For 8 point defects in crystals that contain sulfur we calculated the gap between filled and empty levels and maximum atomic spin moment with PBE, using VASP 6.6.1. The results are collected in the table below.

| crystal | crystal structure | defect | gap between filled and empty levels (eV) | max. spin moment of an atom (μB) |
|---|---|---|---|---|
| Y3BePS4 | P-43m | Si-doped, cell of 36 atoms | 0.000 | 0.127 |
| K6BiSbS8 | Cm | 16.7% Sr | 0.117 | 0.149 |
| KBiS2 | R-3m | Sb-doped, cell of 28 atoms | 0.000 | 0.177 |
| FeS2 | Pnnm | Br-doped, +2% biaxial strain in the (001) plane, cell of 24 atoms | 0.000 | 0.210 |
| CsSbS2 | P2_1/c | 6.25% Cl | 0.591 | 0.278 |
| Li2S | Immm | P-doped, +3.6% biaxial strain in the (110) plane, cell of 48 atoms | 0.354 | 0.295 |
| MgCdS2 | P3m1 | Cu-doped, cell of 36 atoms | 0.000 | 0.357 |
| HfSnS4 | I-4 | Mo-doped, cell of 30 atoms | 0.075 | 1.344 |

Knowing the maximum atomic spin moment of a crystal in this set does not tell you much about its gap between filled and empty levels.